Calculated minimum direct gap and mean nearest-neighbour distance for a set of films with (100) faces

Below are HSE06 values of minimum direct gap and mean nearest-neighbour distance for 12 films with (100) faces, obtained with the unnamed plane-wave code.

```
crystal             crystal structure    film  minimum direct gap (eV)  mean nearest-neighbour distance (Å)
Ba2MgAs2(100)                  Cmc2_1   6.8 Å                     0.67                                 2.85
Sr3SiO(100)                      Pnma  10.6 Å                     0.45                                 2.63
BaAgSeF(100)                   P4/nmm   6.5 Å                     1.81                                 2.58
Al2CuAgTe4(100)                 I-42m  12.1 Å                     1.43                                 2.58
In2CuAgTe2Se2(100)                 C2  15.2 Å                     1.47                                 2.56
Zn4CdTe4Se(100)                  Imm2   6.4 Å                     2.56                                 2.56
Zn3Hg2Se5(100)                   Imm2   8.2 Å                     2.05                                 2.46
Ag2SiSe3(100)                  Cmc2_1  18.0 Å                     2.01                                 2.38
SrS3(100)                        Aea2  16.9 Å                     2.17                                 2.30
SrCu2SiS4(100)                  I-42m  12.3 Å                     2.61                                 2.29
Ba2ZrO4(100)                   I4/mmm   6.3 Å                     3.50                                 2.23
TeO2(100)                  P2_12_12_1  10.7 Å                     4.06                                 1.86
```

The minimum direct gap ranges from 0.45 eV for Sr3SiO(100) to 4.06 eV for TeO2(100). Minimum direct gap and mean nearest-neighbour distance tend to move in opposite directions across the table. An exception is Zn4CdTe4Se(100): its minimum direct gap is larger than that of Ag2SiSe3(100) (2.56 eV against 2.01 eV), yet its mean nearest-neighbour distance is larger (2.56 Å against 2.38 Å).